Calculated band gap and lattice parameter a for crystals of space group P31m

The table below lists band gap and lattice parameter a for 10 crystals of space group P31m, all calculated with WC in SIESTA.

```
crystal,band gap (eV),a (Å)
ZnCd5Te6,0.900,7.844
In6SbAs2P3,0.000,7.429
Zn6Te3Se2S,0.621,7.122
LiAl3Ag2Te6,0.174,7.019
ScIn5N6,0.709,6.156
AlIn5N6,0.293,6.033
AlGa3In2N6,1.222,5.722
Al2Ga3InN6,2.083,5.592
Al5GaN6,3.785,5.425
MgZn2Si3N6,0.987,5.296
```

In most cases a larger lattice parameter a goes along with a smaller band gap. The trend breaks for ZnCd5Te6 and LiAl3Ag2Te6. With 7.844 Å against 7.019 Å, the lattice parameter a of ZnCd5Te6 is larger, while its band gap of 0.900 eV is larger than the 0.174 eV of LiAl3Ag2Te6. Likewise, Al2Ga3InN6 has a larger lattice parameter a than MgZn2Si3N6 (5.592 Å against 5.296 Å), but a band gap that is larger (2.083 eV against 0.987 eV). If we split the table, the 6 crystals that contain nitrogen come to 5.704 Å on average for lattice parameter a, and the remaining ones to 7.354 Å.